For 15 crystals of space group Pmm2, the formation energy and volume per atom below were computed with PBEsol using SIESTA. Mean atomic mass comes from the formula, not from the calculations.

```json
[
  {"crystal": "La2ScTi", "formation energy (eV/atom)": 0.320, "mean atomic mass (u)": 92.66, "volume per atom (Å³)": 26.4},
  {"crystal": "ZnSnBiP", "formation energy (eV/atom)": 0.111, "mean atomic mass (u)": 106.01, "volume per atom (Å³)": 28.4},
  {"crystal": "Cu2AgSn", "formation energy (eV/atom)": 0.047, "mean atomic mass (u)": 88.42, "volume per atom (Å³)": 15.4},
  {"crystal": "Ag2AuPd", "formation energy (eV/atom)": -0.058, "mean atomic mass (u)": 129.78, "volume per atom (Å³)": 16.3},
  {"crystal": "ZnBeHg2Te4", "formation energy (eV/atom)": -0.145, "mean atomic mass (u)": 123.25, "volume per atom (Å³)": 30.1},
  {"crystal": "NaLaAl2Ge2", "formation energy (eV/atom)": -0.345, "mean atomic mass (u)": 60.19, "volume per atom (Å³)": 23.2},
  {"crystal": "KLaAl2Ge2", "formation energy (eV/atom)": -0.345, "mean atomic mass (u)": 62.87, "volume per atom (Å³)": 24.6},
  {"crystal": "HfTa3Si4", "formation energy (eV/atom)": -0.375, "mean atomic mass (u)": 104.21, "volume per atom (Å³)": 16.0},
  {"crystal": "Al2Ga4AsP5", "formation energy (eV/atom)": -0.432, "mean atomic mass (u)": 46.89, "volume per atom (Å³)": 21.0},
  {"crystal": "Ti3TaSi3Ge", "formation energy (eV/atom)": -0.520, "mean atomic mass (u)": 60.18, "volume per atom (Å³)": 15.0},
  {"crystal": "MgCdHg2S4", "formation energy (eV/atom)": -0.686, "mean atomic mass (u)": 83.27, "volume per atom (Å³)": 24.7},
  {"crystal": "Sc6AlInN8", "formation energy (eV/atom)": -1.897, "mean atomic mass (u)": 32.72, "volume per atom (Å³)": 11.1},
  {"crystal": "HfTi2NbN4", "formation energy (eV/atom)": -1.974, "mean atomic mass (u)": 52.89, "volume per atom (Å³)": 10.2},
  {"crystal": "Li2TaNbO6", "formation energy (eV/atom)": -2.697, "mean atomic mass (u)": 38.37, "volume per atom (Å³)": 12.3},
  {"crystal": "Ba2LaNbO6", "formation energy (eV/atom)": -3.168, "mean atomic mass (u)": 60.25, "volume per atom (Å³)": 17.6}
]
```

- Of all entries, La2ScTi has the highest formation energy, at 0.320 eV/atom, while Ba2LaNbO6 has the lowest, at −3.168 eV/atom.
- Crystals with a higher mean atomic mass mostly have a higher formation energy as well.
- The trend fails for Ba2LaNbO6 against Al2Ga4AsP5. With the higher mean atomic mass (60.25 u against 46.89 u), Ba2LaNbO6 has the lower formation energy (−3.168 eV/atom against −0.432 eV/atom).
- NaLaAl2Ge2 and Ba2LaNbO6 have nearly the same mean atomic mass (60.19 u, 60.25 u) but clearly different formation energies (−0.345 eV/atom, −3.168 eV/atom).
- Mean formation energy: −2.613 eV/atom for the 3 crystals that contain niobium, −0.360 eV/atom for the rest.